### Crystals of four elements: formation energy and mean nearest-neighbour distance

I calculated the formation energy and mean nearest-neighbour distance of 16 crystals of four elements with LDA, using VASP, and the table lists the results. Mean atomic masses are taken from the formula of each crystal. They are not calculated results.

```json
[
  {"crystal": "Hf2TiNbO8 (Pmmm)", "formation energy (eV/atom)": -3.5243, "mean atomic mass (u)": 52, "mean nearest-neighbour distance (Å)": 2.002},
  {"crystal": "CaZr2PbO6 (P4/mmm)", "formation energy (eV/atom)": -3.1597, "mean atomic mass (u)": 53, "mean nearest-neighbour distance (Å)": 2.203},
  {"crystal": "HfNbGe2O8 (I-4m2)", "formation energy (eV/atom)": -2.5842, "mean atomic mass (u)": 45, "mean nearest-neighbour distance (Å)": 1.823},
  {"crystal": "Li3AlMo2O6 (C2/m)", "formation energy (eV/atom)": -2.5706, "mean atomic mass (u)": 28, "mean nearest-neighbour distance (Å)": 1.959},
  {"crystal": "SrCaSn2O6 (P4/mmm)", "formation energy (eV/atom)": -2.5320, "mean atomic mass (u)": 46, "mean nearest-neighbour distance (Å)": 2.168},
  {"crystal": "NbRuW2O8 (Cmmm)", "formation energy (eV/atom)": -2.3120, "mean atomic mass (u)": 57, "mean nearest-neighbour distance (Å)": 1.968},
  {"crystal": "ZrNbGe2O6 (P4/mmm)", "formation energy (eV/atom)": -2.2266, "mean atomic mass (u)": 43, "mean nearest-neighbour distance (Å)": 2.139},
  {"crystal": "ZrHf2Nb3N6 (P3m1)", "formation energy (eV/atom)": -1.8237, "mean atomic mass (u)": 68, "mean nearest-neighbour distance (Å)": 2.200},
  {"crystal": "ScSn2BiO6 (P4/mmm)", "formation energy (eV/atom)": -1.7800, "mean atomic mass (u)": 59, "mean nearest-neighbour distance (Å)": 2.165},
  {"crystal": "Sc4AlInN6 (Cmmm)", "formation energy (eV/atom)": -1.7219, "mean atomic mass (u)": 34, "mean nearest-neighbour distance (Å)": 2.147},
  {"crystal": "MgHgPd2O4 (C2/m)", "formation energy (eV/atom)": -1.0022, "mean atomic mass (u)": 63, "mean nearest-neighbour distance (Å)": 1.941},
  {"crystal": "NaLiZn3Te4 (P-43m)", "formation energy (eV/atom)": -0.5110, "mean atomic mass (u)": 82, "mean nearest-neighbour distance (Å)": 2.651},
  {"crystal": "Ga4TeSe2S (P3m1)", "formation energy (eV/atom)": -0.4864, "mean atomic mass (u)": 75, "mean nearest-neighbour distance (Å)": 2.433},
  {"crystal": "Cs4VTlP4 (I222)", "formation energy (eV/atom)": -0.3839, "mean atomic mass (u)": 91, "mean nearest-neighbour distance (Å)": 2.725},
  {"crystal": "Ga5InAs3P3 (P3m1)", "formation energy (eV/atom)": -0.2988, "mean atomic mass (u)": 65, "mean nearest-neighbour distance (Å)": 2.386},
  {"crystal": "In8CoCuPd2 (I4/mmm)", "formation energy (eV/atom)": -0.2372, "mean atomic mass (u)": 104, "mean nearest-neighbour distance (Å)": 2.643}
]
```

No crystal here exceeds the formation energy of In8CoCuPd2, which is −0.2372 eV/atom, and none falls below that of Hf2TiNbO8, which is −3.5243 eV/atom. I see a general tendency for the mean atomic mass to be higher in crystals whose formation energy is higher.

Compare Sc4AlInN6 and CaZr2PbO6. Although the formation energy of Sc4AlInN6 (−1.7219 eV/atom) is higher than that of CaZr2PbO6 (−3.1597 eV/atom), the mean atomic mass of Sc4AlInN6 (34 u) is lower than that of CaZr2PbO6 (53 u). A mean formation energy of −2.4102 eV/atom for the 9 crystals that contain oxygen stands against a mean of −0.7804 eV/atom for all others.